# Crystals that contain indium and their calculated minimum optical phonon frequency, elastic constant C13 and band gap

These 17 crystals that contain indium are listed with their minimum optical phonon frequency, elastic constant C13 and band gap, which we calculated with LDA in CP2K 2026.2.

| crystal | structure | min. optical phonon at Γ (cm⁻¹) | C13 (GPa) | band gap (eV) |
|---|---|---|---|---|
| InN | wurtzite | 85.23 | 94.6 | 0.00 |
| AlInO3 | R3c | 148.78 | 92.0 | 2.45 |
| GaInS3 | R32 | 65.07 | 57.7 | 0.30 |
| InBAsN | P3m1 | 94.98 | 50.4 | 0.00 |
| GaInS2 | P4/mmm | 64.83 | 48.3 | 0.00 |
| GaInSe3 | R32 | 46.91 | 47.3 | 0.00 |
| In2BSb3 | I-4m2 | 33.98 | 44.3 | 0.00 |
| GaInSe2 | P4/mmm | 51.97 | 42.0 | 0.00 |
| InTlTe3 | R3m | 41.43 | 39.5 | 0.00 |
| AlIn2SbAs2 | P3m1 | 34.85 | 32.9 | 0.00 |
| In2GeTe3S | R3m | 34.55 | 28.0 | 0.00 |
| In2TeSe | P4/mmm | -40.87 | 27.8 | 0.00 |
| GaInSbAs | P3m1 | 39.07 | 27.5 | 0.00 |
| GaInSeS | P6_3mc | 16.65 | 12.8 | 0.74 |
| GaIn3Se4 | P3m1 | 14.91 | 12.3 | 0.25 |
| KInSe2 | I4/mcm | 63.15 | 11.8 | 1.62 |
| Ga3InTe4 | P3m1 | 17.12 | 10.7 | 0.00 |

Sort by elastic constant C13 and the minimum optical phonon frequency mostly climbs along, though a few crystals step out of line. Compare In2BSb3 and KInSe2. The elastic constant C13 of In2BSb3 is higher (44.3 GPa against 11.8 GPa), but its minimum optical phonon frequency is lower (33.98 cm⁻¹ against 63.15 cm⁻¹).

The elastic constant C13 spans from Ga3InTe4, at 10.7 GPa, to InN, at 94.6 GPa. Same elastic constant C13 roughly, 27.8 GPa for In2TeSe and 27.5 GPa for GaInSbAs, but a clear gap in minimum optical phonon frequency, -40.87 cm⁻¹ against 39.07 cm⁻¹. Averaged over the 6 crystals that contain selenium, the elastic constant C13 is 25.7 GPa, against 47.8 GPa for the rest. A minus sign on a phonon frequency here marks an imaginary frequency. If one shows up, this form of the structure is not stable.